Using MACE with MACE-MPA-0, we computed the volume per atom, shear modulus, bulk modulus and density for a set of 13 crystals that contain niobium, listed in the table that follows.

| crystal | structure | volume per atom (Å³) | shear modulus (GPa) | bulk modulus (GPa) | density (g/cm³) |
|---|---|---|---|---|---|
| NbMoN2 | Pmm2 | 10.47 | 154 | 393 | 8.6 |
| TiTaNb2N4 | R-3m | 10.63 | 112 | 314 | 9.2 |
| HfTa4NbC2N4 | P3m1 | 11.21 | 120 | 312 | 13.3 |
| NbCr2WN2 | P4/nmm | 10.98 | 100 | 273 | 10.3 |
| Zr2HfTiNbN5 | Imm2 | 11.41 | 112 | 268 | 8.3 |
| Nb2Co3Pt3 | P-4m2 | 14.21 | 114 | 257 | 13.8 |
| TaNbAl2O8 | I-4m2 | 11.01 | 65 | 227 | 5.7 |
| NbCrCN | P4/mmm | 9.97 | 108 | 210 | 7.1 |
| ZrNbSi2 | Pmc2_1 | 16.51 | 98 | 169 | 6.0 |
| CsRbK2Nb4O12 | I4/mmm | 13.77 | 102 | 159 | 5.2 |
| ZrNbPb2O6 | Fm-3m | 14.34 | 44 | 157 | 8.0 |
| Li2NbBiO6 | R-3 | 11.90 | 68 | 119 | 5.7 |
| RbKNb2O6 | Pma2 | 16.73 | 22 | 42 | 4.0 |

Crystals with a higher bulk modulus mostly have a higher shear modulus as well, though the trend is not strict. An exception to this trend shows up with TaNbAl2O8 and CsRbK2Nb4O12. Although TaNbAl2O8 has the higher bulk modulus of the two (227 GPa against 159 GPa), its shear modulus is lower, at 65 GPa against 102 GPa. CsRbK2Nb4O12 and ZrNbPb2O6 have nearly the same bulk modulus (159 GPa and 157 GPa), but their values of shear modulus differ clearly: 102 GPa against 44 GPa. The highest shear modulus belongs to NbMoN2 and the lowest shear modulus to RbKNb2O6, with 154 GPa and 22 GPa respectively.